**Minimum direct gaps for crystals that contain cadmium**

The table below lists the minimum direct gaps of 13 crystals that contain cadmium, calculated with PBEsol in FLEUR. Structural relaxation preceded the calculations and was done with PBE. From the formula alone follows the mean atomic mass, so this column is not a calculated result.

| crystal | structure | mean atomic mass (u) | minimum direct gap (eV) |
|---|---|---|---|
| Ca3CdF8 | Pm-3m | 32.05 | 4.953 |
| TaCd2BiO6 | R-3 | 71.07 | 1.915 |
| CdPbS2 | R3m | 95.93 | 1.825 |
| CsCdI2Cl | Pmmm | 106.91 | 1.670 |
| Li2ZnCdP2 | R3m | 42.27 | 0.786 |
| HfCd4SnO8 | P2/m | 62.49 | 0.781 |
| CdPb3S4 | R-3m | 107.78 | 0.617 |
| Cd2SeS | P-4m2 | 83.96 | 0.594 |
| Mg2CdAsP | P3m1 | 53.38 | 0.535 |
| Cd5Se2S3 | R3m | 81.62 | 0.512 |
| GaCd2CuS4 | I-42m | 60.79 | 0.432 |
| CdS | NiAs type | 72.23 | 0.400 |
| BaCdSbF | P4/nmm | 97.62 | 0.270 |

For minimum direct gap, the extremes are Ca3CdF8 with 4.953 eV and BaCdSbF with 0.270 eV. Sorting the entries by mean atomic mass gives no recognizable pattern in the minimum direct gap.